Minimum direct gap and mean nearest-neighbour distance of films with (11-20) faces

For 6 films with (11-20) faces, the minimum direct gap and mean nearest-neighbour distance were calculated with optB88-vdW, using SIESTA, and are listed in the table.

| crystal | crystal structure | film | minimum direct gap (eV) | mean nearest-neighbour distance (Å) |
|---|---|---|---|---|
| BaHfN2(11-20) | R3m | 9.1 Å | 0.42 | 2.14 |
| Si3C(11-20) | P3m1 | 6.8 Å | 0.61 | 2.00 |
| NaBiS2(11-20) | R-3m | 8.1 Å | 1.84 | 2.69 |
| Mg2Zn2TeSe3(11-20) | – | 8 Å, Te at the surface | 2.39 | 2.52 |
| MgZnSe2(11-20) | – | 8 Å, Se at the surface | 2.46 | 2.49 |
| CsSbF6(11-20) | R-3 | 3.8 Å | 4.63 | 2.09 |

Of all entries, BaHfN2(11-20) shows the smallest minimum direct gap, 0.42 eV, while CsSbF6(11-20) shows the largest, 4.63 eV. No clear trend links the mean nearest-neighbour distance to the minimum direct gap in the data shown.